Computed shear modulus and elastic constant C44 of crystals that contain oxygen

For 11 crystals that contain oxygen, the table gives shear modulus and elastic constant C44. The values come from LDA calculations run in SIESTA.

```
crystal           structure  shear modulus (GPa)  C44 (GPa)
BaSiO3     cubic perovskite                  150      232.8
GeO2                   Pa-3                  162      167.3
Mg4HfSiO8             F-43m                   78       84.1
RbAlO2                Fd-3m                   42       80.0
LiTaO3     cubic perovskite                  115       71.8
WO3               ReO3 type                  135       69.0
WO3                  P6/mmm                  121       60.2
CaNbO3     cubic perovskite                   70       36.3
ZnCdO2                 P3m1                   24       18.2
Rb3TaO8               I-42m                   20       12.6
CdCoO2                P-4m2                   12        9.2
```

The highest shear modulus in the table belongs to GeO2, at 162 GPa, and the lowest to CdCoO2, at 12 GPa. As a rule, the entries with a higher shear modulus are also those with a higher elastic constant C44.

Compare WO3 (ReO3 type) with Mg4HfSiO8. WO3 (ReO3 type) has the higher shear modulus, 135 GPa against 78 GPa, and still its elastic constant C44 of 69.0 GPa is lower than the 84.1 GPa of Mg4HfSiO8. Likewise, WO3 (P6/mmm) has a higher shear modulus than RbAlO2, 121 GPa compared with 42 GPa, while its elastic constant C44 is lower, with 60.2 GPa for WO3 (P6/mmm) and 80.0 GPa for RbAlO2.